Using VASP 6.6.1 at the r2SCAN+D3(BJ) level, the change in volume per atom and maximum gap near the Fermi level were computed for 11 point defects in crystals that contain gallium, and the table below reports them.

| crystal | crystal structure | defect | change in volume (%) | max. gap near the Fermi level (eV) |
|---|---|---|---|---|
| Ga2SnI6 | R3 | Bi-doped, cell of 36 atoms | 0.015 | 1.8 |
| GaSe | P6_3/mmc | Si-doped, cell of 32 atoms | -0.640 | 1.0 |
| Ga4In2Se3S3 | Cm | 12.5% Si | -0.187 | 1.0 |
| Ga2In2TeSe3 | P3m1 | 8.33% Cl | -0.007 | 0.7 |
| GaIn3Se4 | P3m1 | 8.33% Si | -0.793 | 0.7 |
| Ga3InTe2Se2 | P3m1 | P-doped, cell of 32 atoms | -1.635 | 0.6 |
| Ga2SeS | P-6m2 | 25% P | 0.184 | 0.6 |
| GaInSe2 | P3m1 | 8.33% Sn | 1.312 | 0.6 |
| GaInS2 | P6_3mc | 12.5% Pb | 2.913 | 0.5 |
| Ga3In5Se5S3 | Cm | 20% Cd | -0.419 | 0.4 |
| Ga4Te3Se | P3m1 | Br-doped, cell of 32 atoms | -0.552 | 0.3 |

In this table, change in volume per atom and maximum gap near the Fermi level show no clear relation to each other.